Using VASP with LAK, the density of states near the Fermi level, lattice parameter a and density were computed for 8 crystals of space group Pm-3n. The table below summarises the results. The mean atomic mass did not come from the calculations. It was obtained directly from the formula of each crystal.

| crystal | DOS within 0.2 eV of the Fermi level (states/eV per atom) | a (Å) | mean atomic mass (u) | density (g/cm³) |
|---|---|---|---|---|
| Cr3Si | 0.7 | 4.52 | 46 | 6.626 |
| V3Ir | 0.4 | 4.80 | 86 | 10.377 |
| Mo3Si | 0.5 | 4.94 | 79 | 8.708 |
| Mo3Ge | 0.5 | 5.00 | 90 | 9.586 |
| GaMo3 | 0.5 | 5.01 | 89 | 9.431 |
| Ti3Ir | 1.2 | 5.05 | 84 | 8.672 |
| Ta3Si | 1.0 | 5.16 | 143 | 13.776 |
| Nb3Ga | 1.4 | 5.26 | 87 | 7.931 |

The highest density of states near the Fermi level in the table was that of Nb3Ga (1.4 states/eV per atom), and the lowest was that of V3Ir (0.4 states/eV per atom). A larger lattice parameter a was usually found in the crystals whose density of states near the Fermi level was higher.

One exception was Cr3Si, whose density of states near the Fermi level of 0.7 states/eV per atom was higher than the 0.5 states/eV per atom of Mo3Si, while its lattice parameter a, 4.52 Å, was smaller than that of Mo3Si, 4.94 Å. The 3 crystals that contain molybdenum had a mean density of states near the Fermi level of 0.5 states/eV per atom, compared with 0.9 states/eV per atom for the others.